Each row is one of 12 point defects in crystals that contain indium. The columns give the outward shift of the neighbours and defect formation energy. These were calculated in VASP with PBE.

| crystal | crystal structure | defect | mean outward shift of neighbours (Å) | defect formation energy (eV) |
|---|---|---|---|---|
| Al2In3As5 | Cm | As vacancy (site 1 of 5), cell of 29 atoms | -0.27 | 2.670 |
| In3SbP2 | C222 | P vacancy (site 2 of 3), cell of 23 atoms | -0.22 | 1.914 |
| Al2InP3 | Pmm2 | P vacancy (site 4 of 4), cell of 23 atoms | -0.13 | 4.302 |
| LaIn5Ir | P4/mmm | Ir-on-In antisite (12-fold site), cell of 28 atoms | -0.12 | 0.915 |
| AlIn5P6 | P-4m2 | In vacancy (site 3 of 3), cell of 23 atoms | -0.11 | 4.215 |
| In2AsP | Pmm2 | P vacancy (site 3 of 3), cell of 23 atoms | -0.09 | 2.072 |
| Sc2Al3InN6 | Amm2 | N vacancy (site 2 of 6), cell of 23 atoms | 0.00 | 2.132 |
| AlGaInN3 | Cm | In-on-Ga antisite (site 1 of 2), cell of 36 atoms | 0.15 | 1.183 |
| Sc6InN7 | Immm | Sc vacancy (site 3 of 3), cell of 27 atoms | 0.15 | 8.994 |
| AlIn2N3 | P3m1 | In vacancy (site 2 of 4), cell of 35 atoms | 0.15 | 6.090 |
| Ga2InN3 | P6_3mc | Ga vacancy (site 1 of 2), cell of 35 atoms | 0.37 | 6.459 |
| In2BAs3 | P3m1 | As vacancy (next to 1 B), +3% biaxial strain in the (0001) plane, cell of 23 atoms | 0.52 | 1.887 |

The defect formation energy and the outward shift of the neighbours show no clear relation in this table. For the P vacancy in In3SbP2, the defect formation energy is 1.914 eV and the outward shift of the neighbours is -0.22 Å. For the As vacancy in In2BAs3, they are 1.887 eV and 0.52 Å. So the defect formation energy matches closely, but the outward shift of the neighbours clearly differs. The defect formation energy is highest for the Sc vacancy in Sc6InN7 (8.994 eV) and lowest for the Ir-on-In antisite in LaIn5Ir (0.915 eV). The mean defect formation energy is 4.972 eV for the crystals that contain nitrogen. There are 5 of them. The mean for all other crystals is 2.568 eV.

The defects are neutral. Their energies are for atoms exchanged with the pure elements.